Values of volume per atom, density and reflectance at 589 nm are given for 6 crystals of three elements. All were calculated with rSCAN in VASP 6.6.1.

| crystal | volume per atom (Å³) | density (g/cm³) | reflectance at 589 nm (%) |
|---|---|---|---|
| YAlO3 (cubic perovskite) | 9.92 | 5.486 | 12.47 |
| LaAlO3 (cubic perovskite) | 10.78 | 6.589 | 13.05 |
| MgSiP2 (I-42d) | 20.72 | 2.291 | 27.36 |
| CdSnP2 (P-4m2) | 25.43 | 4.784 | 31.31 |
| CdPbP2 (P-4m2) | 27.03 | 5.859 | 32.34 |
| MoSiGe (P3_212) | 14.17 | 7.683 | 52.92 |

A larger volume per atom mostly goes with a higher reflectance at 589 nm in this set. The tendency does not hold in every case. Compare CdSnP2 and MoSiGe: the former has the larger volume per atom (25.43 Å³ against 14.17 Å³), but its reflectance at 589 nm is lower (31.31 % against 52.92 %). The reflectance at 589 nm is highest for MoSiGe (52.92 %) and lowest for YAlO3 (12.47 %).